### Outward shift of the neighbours and maximum shift of a host atom for a set of nitrogen vacancies

Calculated values of the outward shift of the neighbours and maximum shift of a host atom follow for 9 nitrogen vacancies. The method is r2SCAN, and the program is VASP.

| crystal | crystal structure | defect | mean outward shift of neighbours (Å) | max. shift of a host atom (Å) |
|---|---|---|---|---|
| Zr6CN5 | P-3m1 | N vacancy (site 3 of 3), cell of 35 atoms | 0.054 | 0.06 |
| Li2MnN2 | P-3m1 | N vacancy, cell of 44 atoms | 0.046 | 0.06 |
| Si5GeN8 | Pm | N vacancy (site 8 of 8), cell of 27 atoms | -0.030 | 0.04 |
| ScAl2Ga3N6 | Cm | N vacancy (next to 2 Al and 2 Ga), cell of 35 atoms | -0.018 | 0.18 |
| ZrN | rock salt | N vacancy, cell of 31 atoms | 0.015 | 0.02 |
| Si2GeN4 | P2_1/m | N vacancy (site 2 of 4), cell of 27 atoms | -0.068 | 0.14 |
| Al2Ga4InN7 | R3m | N vacancy (site 3 of 7), cell of 41 atoms | -0.079 | 0.25 |
| Si3N4 | I-43d | N vacancy, cell of 27 atoms | -0.049 | 0.07 |
| Zr3Si3N8 | R3 | N vacancy (next to 1 Si), cell of 27 atoms | -0.090 | 0.50 |

A larger maximum shift of a host atom generally goes with a smaller outward shift of the neighbours. The N vacancy in Zr6CN5 and the N vacancy in ZrN run against this tendency. The N vacancy in Zr6CN5 has the larger maximum shift of a host atom, 0.06 Å against 0.02 Å, but its outward shift of the neighbours, 0.054 Å, is larger than the 0.015 Å of the N vacancy in ZrN. The same deviation also occurs for the N vacancy in ScAl2Ga3N6 and the N vacancy in Si3N4. With 0.18 Å, the N vacancy in ScAl2Ga3N6 has the larger maximum shift of a host atom of the two (the N vacancy in Si3N4: 0.07 Å), yet its outward shift of the neighbours of -0.018 Å is larger than the -0.049 Å of the N vacancy in Si3N4.